This entry gives the calculated band gap, surface energy, ionisation energy and electron affinity for 15 films that contain arsenic, obtained with PBEsol in Quantum ESPRESSO.

| crystal | crystal structure | film | band gap (eV) | surface energy (J/m²) | ionisation energy (eV) | electron affinity (eV) |
|---|---|---|---|---|---|---|
| BAsO4(100) | I-4 | 9.0 Å | 3.1 | 1.396 | 8.48 | 5.35 |
| GaAs(11-20) | wurtzite | 4.0 Å | 1.7 | 0.528 | 5.51 | 3.78 |
| Al2In2As3P(010) | Cm | 4.1 Å | 1.7 | 0.576 | 5.45 | 3.72 |
| AlInAs2(11-20) | R3m | 4.2 Å | 1.7 | 0.534 | 5.40 | 3.71 |
| Al3Ga2As4P(100) | I-4m2 | 4.0 Å | 1.7 | 0.649 | 5.48 | 3.80 |
| InAs(110) | zinc blende | 4.3 Å | 1.5 | 0.457 | 5.09 | 3.60 |
| Al5SbAs4(100) | I-4m2 | 4.1 Å | 1.3 | 0.632 | 5.07 | 3.75 |
| Ga2AsN(100) | Pmn2_1 | 7.1 Å | 1.3 | 0.650 | 5.28 | 4.01 |
| GaIn2As2P(11-20) | P3m1 | 8.3 Å | 1.1 | 0.590 | 5.04 | 3.96 |
| Ga5As4P(100) | Imm2 | 7.9 Å | 1.0 | 0.728 | 5.04 | 4.06 |
| MgCd2AsP(11-20) | P3m1 | 4.2 Å | 0.9 | 0.602 | 4.94 | 3.99 |
| AlGa3As3P(010) | Cm | 9.9 Å | 0.7 | 0.755 | 5.11 | 4.40 |
| GaIn2As2N(100) | Imm2 | 5.8 Å | 0.6 | 0.537 | 4.92 | 4.28 |
| CdSnAs2(110) | I-42d | 8.6 Å | 0.6 | 0.537 | 4.94 | 4.34 |
| Al3Ga2As5(11-20) | R3m | 6.0 Å | 0.2 | 0.805 | 5.22 | 5.03 |

At 5.35 eV, the electron affinity of BAsO4(100) is the largest in the table. The smallest electron affinity belongs to InAs(110), with 3.60 eV. Crystals with a larger electron affinity tend to have a higher surface energy as well, though not in every case. Compared with Al3Ga2As4P(100), CdSnAs2(110) has a larger electron affinity (4.34 eV against 3.80 eV) and still a surface energy that is lower (0.537 J/m² against 0.649 J/m²).